## Electron affinity and minimum direct gap for a set of films that contain oxygen

This entry covers 9 films that contain oxygen. Their electron affinity and minimum direct gap were calculated with SCAN, using VASP 6.6.1. The crystal structures had been relaxed with LDA before these calculations.

| crystal | crystal structure | film | electron affinity (eV) | minimum direct gap (eV) |
|---|---|---|---|---|
| TiSiO4(010) | Cmmm | 15.6 Å | 6.59 | 1.26 |
| HfGeO4(100) | Cmmm | 12.9 Å | 6.51 | 1.79 |
| SnSiO4(010) | Cmmm | 12.8 Å | 5.45 | 2.21 |
| TaNO(001) | P2_1/c | 10.1 Å | 5.08 | 2.11 |
| Ag6SeO2(111) | – | 8 Å, Se at the surface | 4.19 | 1.32 |
| ScInO3(11-20) | R3c | 5.4 Å | 3.51 | 2.66 |
| AlGaO3(100) | C2/m | 11.5 Å | 3.15 | 3.93 |
| ZrO2(100) | P4_2/nmc | 10.7 Å | 1.96 | 3.94 |
| YClO(101) | P4/nmm | 9.9 Å | 1.78 | 5.03 |

In this table, the electron affinity tends to be smaller where the minimum direct gap is larger. SnSiO4(010) has a larger minimum direct gap than Ag6SeO2(111), at 2.21 eV against 1.32 eV. Yet its electron affinity is larger, at 5.45 eV against 4.19 eV. Of all entries, YClO(101) shows the largest minimum direct gap (5.03 eV). The smallest minimum direct gap belongs to TiSiO4(010) (1.26 eV).